Ionisation energy, band gap and electron affinity of films with (11-20) faces that contain phosphorus

Here are 17 films with (11-20) faces that contain phosphorus. We calculated their ionisation energy, band gap and electron affinity with LDA, using CP2K 2026.2. We didn't relax the structures in this step. They'd been relaxed with PBEsol before.

| crystal | crystal structure | film | ionisation energy (eV) | band gap (eV) | electron affinity (eV) |
|---|---|---|---|---|---|
| AlGa3As2P2(11-20) | R3m | 5.9 Å | 5.381 | 0.24 | 5.1 |
| Ga5As4P(11-20) | R3m | 6.0 Å | 5.141 | 0.18 | 5.0 |
| GaIn2As2P(11-20) | P3m1 | 6.2 Å | 5.152 | 0.36 | 4.8 |
| AlIn2P2N(11-20) | P3m1 | 7.7 Å | 5.557 | 0.88 | 4.7 |
| Al3AsP2(11-20) | P3m1 | 7.8 Å | 5.717 | 1.22 | 4.5 |
| AlGaPN(11-20) | P3m1 | 8.7 Å | 5.152 | 0.73 | 4.4 |
| Al2InAsP2(11-20) | P3m1 | 8.0 Å | 5.592 | 1.26 | 4.3 |
| InBP2(11-20) | R3m | 5.4 Å | 4.497 | 0.19 | 4.3 |
| Ga5As2P3(11-20) | R3m | 7.8 Å | 5.271 | 1.01 | 4.3 |
| In3AsP2(11-20) | P3m1 | 8.4 Å | 5.247 | 1.06 | 4.2 |
| B2PN(11-20) | P3m1 | 7.2 Å | 5.142 | 0.97 | 4.2 |
| AlIn2Sb2P(11-20) | P3m1 | 8.7 Å | 5.009 | 0.86 | 4.2 |
| AlIn4Sb2P3(11-20) | R3m | 8.6 Å | 5.138 | 0.99 | 4.1 |
| Al4AsP3(11-20) | R3m | 3.9 Å | 6.093 | 2.14 | 3.9 |
| AlInAsP(11-20) | R3m | 4.1 Å | 5.685 | 1.83 | 3.9 |
| Ga2In3As2P3(11-20) | R3m | 4.1 Å | 5.476 | 1.63 | 3.8 |
| AlGa2As2P(11-20) | P3m1 | 4.0 Å | 5.556 | 1.72 | 3.8 |

Now compare the electron affinity with the band gap. A larger electron affinity mostly comes with a smaller band gap. The trend isn't perfect. Compare Al3AsP2(11-20) with AlIn2Sb2P(11-20). Electron affinity: 4.5 eV and 4.2 eV. Band gap: 1.22 eV and 0.86 eV. So Al3AsP2(11-20) has the larger electron affinity, but its band gap is larger.